Results for films that contain ruthenium: mean nearest-neighbour distance and surface energy

The following table gives the mean nearest-neighbour distance and surface energy of 15 films that contain ruthenium. Every value in it was calculated with PET-MAD-S 1.6 in UPET.

| crystal | crystal structure | film | mean nearest-neighbour distance (Å) | surface energy (J/m²) |
|---|---|---|---|---|
| Al2Ru(110) | I4/mmm | 8.8 Å | 2.55 | 1.91 |
| Ru2SnSeS2(010) | Pc | 12.0 Å | 2.35 | 1.03 |
| Pt4Ru(110) | I4/mmm | 5.9 Å | 2.66 | 2.20 |
| Ru2SiGe(001) | P2_1 | 4.8 Å | 2.41 | 2.27 |
| RuSn2(100) | I4/mcm | 9.5 Å | 2.67 | 1.12 |
| ZnIrRuSn(110) | P4mm | 6.6 Å | 2.62 | 1.52 |
| IrRu(11-20) | WC type | 4.1 Å | 2.46 | 3.15 |
| RuP(100) | Pnma | 8.2 Å | 2.29 | 2.26 |
| Ni2RuSi6(001) | Immm | 5.8 Å | 2.32 | 1.75 |
| Cu2Ru(001) | I4/mmm | 5.8 Å | 2.59 | 1.87 |
| RuMo(11-20) | WC type | 5.5 Å | 2.60 | 2.96 |
| TiNbAl2Ru4(10-10) | R-3m | 3.7 Å | 2.45 | 3.05 |
| VRuO4(010) | Cmmm | 9.9 Å | 1.86 | 0.88 |
| TiRuGe(001) | P4/nmm | 12.1 Å | 2.57 | 0.95 |
| TiAl5Ru6(010) | Cmmm | 12.7 Å | 2.57 | 2.36 |

Knowing the mean nearest-neighbour distance of a crystal in this table tells us little about its surface energy. If I average the surface energy over the 3 crystals that contain tin, I get 1.22 J/m². For the rest the mean is 2.13 J/m².